Below are density and mean nearest-neighbour distance of 14 crystals that contain selenium. None of the values is measured. They were computed in UPET 0.3.1 with PET-MAD-S 1.6. Mean atomic mass is derived from the formula. It is not an output of the calculations.

| crystal | structure | density (g/cm³) | mean nearest-neighbour distance (Å) | mean atomic mass (u) |
|---|---|---|---|---|
| Pb10TeSe5S4 | Amm2 | 7.780 | 3.00 | 136.1 |
| HgSn2Te2Se | P-3m1 | 7.274 | 3.07 | 128.7 |
| Sn2TeSe | R-3m | 6.160 | 3.07 | 111.0 |
| CuSe | Cmcm | 5.991 | 2.36 | 71.3 |
| GeSnTeSe | Cm | 5.808 | 2.78 | 99.5 |
| Cu3SbSe4 | R3m | 5.770 | 2.41 | 78.5 |
| Ge3SnSe4 | Pmmm | 5.717 | 2.83 | 81.6 |
| Zn5Te4Se | R3m | 5.563 | 2.59 | 91.6 |
| Zn3Be2Te3Se2 | R3m | 5.252 | 2.42 | 75.5 |
| KNi2Se2 | I4/mmm | 5.211 | 2.57 | 62.9 |
| Mg2Cd4Te5Se | Pmm2 | 5.007 | 2.78 | 101.3 |
| Zn3Se2S | P3m1 | 4.935 | 2.39 | 64.4 |
| Sn4Se3S5 | Cm | 4.855 | 2.62 | 72.7 |
| Sr4ScNbSe8 | C2/m | 4.604 | 2.72 | 80.0 |

Sorting by mean nearest-neighbour distance roughly sorts by mean atomic mass too. The crystals with a larger mean nearest-neighbour distance mostly show a higher mean atomic mass. The trend fails for KNi2Se2 and CuSe. By mean nearest-neighbour distance, KNi2Se2 is ahead: 2.57 Å against 2.36 Å. By mean atomic mass, the result is lower for KNi2Se2: 62.9 u against 71.3 u. Sn4Se3S5 and Cu3SbSe4 form another exception. Sn4Se3S5 has the larger mean nearest-neighbour distance, at 2.62 Å against 2.41 Å. Yet its mean atomic mass is lower, at 72.7 u against 78.5 u.